### Calculated maximum shift of a host atom and outward shift of the neighbours for point defects in crystals that contain tin

Calculated maximum shift of a host atom and outward shift of the neighbours for 9 point defects in crystals that contain tin (SevenNet-0, SevenNet).

```
crystal     crystal structure                                                       defect  max. shift of a host atom (Å)  mean outward shift of neighbours (Å)
SiSn3O8                  Cmmm                   O vacancy (next to 3 Sn), cell of 23 atoms                          0.382                                 -0.16
Si2GeSn3                 P3m1  Ge-on-Sn antisite (next to 3 Si and 1 Sn), cell of 24 atoms                          0.175                                 -0.14
SnPb5Te4S2                 Pm             S-on-Te antisite (site 1 of 4), cell of 24 atoms                          0.195                                 -0.11
GeSn5N8                 F-43m                   N vacancy (next to 4 Sn), cell of 27 atoms                          0.206                                 -0.02
GeSn3O8                  Pmmm                    O vacancy (site 1 of 4), cell of 23 atoms                          0.159                                  0.01
YSn3               Cu3Au type                           Y-on-Sn antisite, cell of 32 atoms                          0.321                                  0.02
Si4GeSn2C5                 Cm            Ge-on-Si antisite (site 1 of 4), cell of 24 atoms                          0.059                                  0.06
SnO2                 P4_2/mnm                                 Sn vacancy, cell of 23 atoms                          0.108                                  0.07
Sn3Se3S                     –     Sn-on-Se antisite (2-fold site), sheet, cell of 28 atoms                          0.111                                  0.10
```

On the whole, crystals with a larger maximum shift of a host atom have a smaller outward shift of the neighbours, though not without exception. Compare the Y-on-Sn antisite in YSn3 with the Ge-on-Sn antisite in Si2GeSn3: the Y-on-Sn antisite in YSn3 has the larger maximum shift of a host atom (0.321 Å against 0.175 Å) but the larger outward shift of the neighbours (0.02 Å against -0.14 Å). The largest maximum shift of a host atom in the table is that of the O vacancy in SiSn3O8 (0.382 Å), the smallest that of the Ge-on-Si antisite in Si4GeSn2C5 (0.059 Å).